**Computed band gap, ionisation energy and electron affinity for films with (001) faces**

Let me start with what is in the table: 7 films with (001) faces and their band gap, ionisation energy and electron affinity, each value from a Quantum ESPRESSO calculation with LDA. For the structures, we used ones already relaxed with r2SCAN, a separate method from the one used here.

| crystal | crystal structure | film | band gap (eV) | ionisation energy (eV) | electron affinity (eV) |
|---|---|---|---|---|---|
| AgCl(001) | rock salt | 13.6 Å | 0.718 | 5.755 | 5.04 |
| GeO2(001) | P4_12_12 | 10.8 Å | 2.123 | 8.261 | 6.14 |
| TaAlO4(001) | P2/c | 9.8 Å | 2.939 | 7.078 | 4.14 |
| Al2Ge2O7(001) | C2/c | 9.1 Å | 3.413 | 8.188 | 4.77 |
| NaReO4(001) | I4_1/a | 11.5 Å | 3.470 | 8.342 | 4.87 |
| CaI2(001) | Pnnm | 13.7 Å | 3.503 | 6.306 | 2.80 |
| CaSO4(001) | Cmcm | 3.5 Å | 4.817 | 7.105 | 2.29 |

Of all the crystals here, CaSO4(001) gives the largest band gap, 4.817 eV, and AgCl(001) the smallest band gap, 0.718 eV. There's a trend here: go to a larger band gap and the electron affinity tends to be smaller.

Not every pair fits. With 3.470 eV, NaReO4(001) has a larger band gap than TaAlO4(001) (2.939 eV), and still its electron affinity of 4.87 eV is larger than that of TaAlO4(001), 4.14 eV. In band gap, NaReO4(001) and CaI2(001) are almost level, 3.470 eV against 3.503 eV. In electron affinity they are clearly apart, 4.87 eV against 2.80 eV.